# Results for crystals that contain tellurium: band gaps

For 6 crystals that contain tellurium, the table gives the band gaps. The values come from calculations with optB86b-vdW, carried out in VASP. A separate relaxation with PBE supplied the crystal structures. No calculation enters the mean atomic mass. It is derived from the formula of each crystal.

```
crystal   structure  mean atomic mass (u)  band gap (eV)
CdSnTe2        R-3m                 121.6          0.000
GaInTe2        I222                 109.9          0.000
V2Te3           R-3                  96.9          0.000
BaMgTeSe        R3m                  92.1          1.691
BaMgTeS         R3m                  80.3          1.743
BaMgTeO         R3m                  76.3          1.112
```

On the whole, the crystals with the higher mean atomic mass are those with the smaller band gap. The tendency does not hold for BaMgTeSe and BaMgTeO. Although the mean atomic mass is higher for BaMgTeSe, at 92.1 u compared with 76.3 u, its band gap of 1.691 eV is larger than the 1.112 eV of BaMgTeO. In the series BaMgTeO 1.112 eV, BaMgTeS 1.743 eV, BaMgTeSe 1.691 eV, in which one element descends its group, the band gap rises at some steps and falls at others. The 3 crystals that contain magnesium have a mean band gap of 1.515 eV. The others average 0.000 eV.